**Distance to the site's neighbours and change in volume per atom for a set of point defects in crystals that contain copper**

The table below lists 12 point defects in crystals that contain copper with their distance to the site's neighbours and change in volume per atom, all calculated with LAK in VASP.

| crystal | crystal structure | defect | mean distance to neighbours (Å) | change in volume (%) |
|---|---|---|---|---|
| Al3Cu2 | R-3m | 25% Au | 2.8228 | 5.64 |
| Ba2LaTaCu2O8 | P4/mmm | In-doped, cell of 28 atoms | 2.1025 | 3.07 |
| Ti2AlCu | P4/mmm | 25% Pb | 2.9711 | 3.93 |
| LaCuSO | Cmme | 25% Mg, +0.5% biaxial strain in the (110) plane | 2.4281 | 2.16 |
| SrCuO2 | P4/mmm | 25% Al | 1.8379 | 0.36 |
| CuAuSnBi | Pmm2 | 25% Pb | 3.0669 | 1.79 |
| Al2Cu | I4/mcm | 25% Ta | 2.7113 | 8.15 |
| AlNiCuAg | F-43m | Pb-doped, cell of 32 atoms | 2.7816 | 3.28 |
| AlCu | NiAs type | Au-doped, cell of 36 atoms | 2.7433 | 1.66 |
| GaInCu2O4 | P-3m1 | 25% Cl | 2.1266 | 15.98 |
| MnCu2SnS4 | I-42m | 25% Br | 2.7840 | 10.28 |
| LuInCu2 | Heusler | 25% Ag | 2.9536 | 5.25 |

In this table there is no clear relation between the distance to the site's neighbours and the change in volume per atom. Among the 4 crystals that contain oxygen, the mean distance to the site's neighbours comes to 2.1238 Å. The other crystals reach a mean of 2.8543 Å.